### Data on crystals of space group P-4m2: longitudinal speed of sound and minimum optical phonon frequency

The table lists the longitudinal speed of sound and minimum optical phonon frequency of 10 crystals of space group P-4m2, calculated with PBEsol in Quantum ESPRESSO.

```
crystal   longitudinal speed of sound (km/s)  min. optical phonon at Γ (cm⁻¹)
GaInAs2                                4.356                             57.2
YScN2                                  6.518                            203.6
Ga3InSb4                               3.845                             38.4
Al2PN                                  8.573                            209.9
B2AsP                                  9.079                            245.5
ZnCdSe2                                3.931                             51.1
GaAlN2                                 8.506                            251.6
TiSi3C4                                9.857                            175.4
Ga3BP2N2                               7.468                            114.4
Al4As3P                                6.198                             81.2
```

A higher longitudinal speed of sound is, as a rule, accompanied by a higher minimum optical phonon frequency. TiSi3C4 and GaAlN2 go against this tendency. The longitudinal speed of sound of TiSi3C4 is higher (9.857 km/s against 8.506 km/s), yet its minimum optical phonon frequency is lower: 175.4 cm⁻¹ against 251.6 cm⁻¹. TiSi3C4 has the highest longitudinal speed of sound, 9.857 km/s, while Ga3InSb4 has the lowest, 3.845 km/s.